## Data on electron affinity, ionisation energy, effective electron mass and effective hole mass for sheets that contain sulfur

We report the calculated electron affinity, ionisation energy, effective electron mass and effective hole mass of 7 sheets that contain sulfur. All values come from LDA runs in PySCF. Before the calculations, each crystal structure was relaxed with PBE+D3(BJ).

```json
[
  {"crystal": "Sn2SeS3", "form": "2 layers", "electron affinity (eV)": 5.557, "ionisation energy (eV)": 6.6, "electron mass (mₑ)": 0.345, "hole mass (mₑ)": 0.46},
  {"crystal": "Pt3SnS8", "form": "2 layers", "electron affinity (eV)": 4.943, "ionisation energy (eV)": 5.8, "electron mass (mₑ)": 0.382, "hole mass (mₑ)": 0.79},
  {"crystal": "HfS3", "form": "2 layers", "electron affinity (eV)": 5.284, "ionisation energy (eV)": 6.2, "electron mass (mₑ)": 0.387, "hole mass (mₑ)": 0.46},
  {"crystal": "SnS2", "form": "4 layers", "electron affinity (eV)": 5.780, "ionisation energy (eV)": 7.0, "electron mass (mₑ)": 0.333, "hole mass (mₑ)": 1.69},
  {"crystal": "WSeS", "form": "2 layers", "electron affinity (eV)": 3.387, "ionisation energy (eV)": 4.5, "electron mass (mₑ)": 0.546, "hole mass (mₑ)": 0.67},
  {"crystal": "Bi2S3", "form": "2 layers", "electron affinity (eV)": 4.749, "ionisation energy (eV)": 5.9, "electron mass (mₑ)": 0.240, "hole mass (mₑ)": 0.99},
  {"crystal": "PtSnS4", "form": "3 layers", "electron affinity (eV)": 4.981, "ionisation energy (eV)": 6.0, "electron mass (mₑ)": 0.665, "hole mass (mₑ)": 0.81}
]
```

The electron affinity spans from 3.387 eV for WSeS to 5.780 eV for SnS2. In most cases, the ionisation energy is higher where the electron affinity is larger. The trend does not hold for Pt3SnS8 and Bi2S3. Although the electron affinity of Pt3SnS8 is larger (4.943 eV versus 4.749 eV), its ionisation energy, 5.8 eV, is lower than that of Bi2S3, 5.9 eV. The mean electron affinity is 5.315 eV among the 4 crystals that contain tin and 4.473 eV among the others.